Crystals that contain lanthanum: calculated degree of spin polarisation near the Fermi level and mean nearest-neighbour distance

Using the unnamed code with PBE, I calculated the degree of spin polarisation near the Fermi level and mean nearest-neighbour distance of 8 crystals that contain lanthanum, as listed below.

\begin{tabular}{lrr}
\hline
crystal & degree of spin polarisation (\%) & mean nearest-neighbour distance (Å) \\
\hline
LaTiAl2O6 (R32) & 100.00 & 1.97 \\
NaLaNi2O4 (Amm2) & 31.47 & 1.98 \\
La2AlRuO6 (I4/m) & 92.46 & 2.04 \\
LaNiO3 (R-3c) & 28.67 & 2.05 \\
LaCoO3 (cubic perovskite) & 79.01 & 2.08 \\
BaLaRu2O6 (Fm-3m) & 38.56 & 2.17 \\
LaCo5 (P6/mmm) & 81.32 & 2.53 \\
La2NiS4 (I4/mmm) & 49.89 & 2.63 \\
\hline
\end{tabular}

There was no clear trend between the degree of spin polarisation near the Fermi level and the mean nearest-neighbour distance in this set. La2NiS4 had the largest mean nearest-neighbour distance in the table (2.63 Å), and LaTiAl2O6 had the smallest mean nearest-neighbour distance (1.97 Å).